Using r2SCAN in VASP, we calculated the formation energy, mean nearest-neighbour distance and density of 13 crystals of space group P4/mbm, and the results are listed below. The column for mean atomic mass is taken from the formula of each crystal, not from the calculations.

| crystal | mean atomic mass (u) | formation energy (eV/atom) | mean nearest-neighbour distance (Å) | density (g/cm³) |
|---|---|---|---|---|
| Hf3Ga2 | 135.0 | −0.517 | 2.680 | 11.781 |
| CsAsTe2 | 115.8 | −0.336 | 3.042 | 4.904 |
| KBaI3 | 111.4 | −1.971 | 3.485 | 3.366 |
| NaAsTe2 | 88.3 | −0.174 | 2.928 | 5.070 |
| Li2Cd5 | 82.3 | −0.140 | 2.945 | 6.613 |
| SnSeS | 76.6 | −0.190 | 2.508 | 5.250 |
| K3SiBr7 | 64.1 | −1.484 | 2.804 | 3.245 |
| Cs3CuF5 | 61.9 | −2.597 | 2.368 | 4.592 |
| Nb3C2 | 60.5 | −0.294 | 2.316 | 8.295 |
| RbSrCl3 | 55.9 | −2.574 | 2.969 | 2.730 |
| NaSbO3 | 38.5 | −1.779 | 2.063 | 5.564 |
| K3SiF7 | 25.3 | −3.331 | 2.059 | 2.892 |
| Na3SiH7 | 9.5 | −0.170 | 1.881 | 1.542 |

At the top end of the mean nearest-neighbour distance range sits KBaI3 with 3.485 Å, and at the bottom end sits Na3SiH7 with 1.881 Å. There is a general tendency for the mean nearest-neighbour distance to be larger in crystals whose mean atomic mass is higher. Exceptions exist. For Hf3Ga2, the mean atomic mass is 135.0 u and the mean nearest-neighbour distance 2.680 Å, for RbSrCl3 they are 55.9 u and 2.969 Å, so the mean atomic mass of Hf3Ga2 is higher while its mean nearest-neighbour distance is smaller.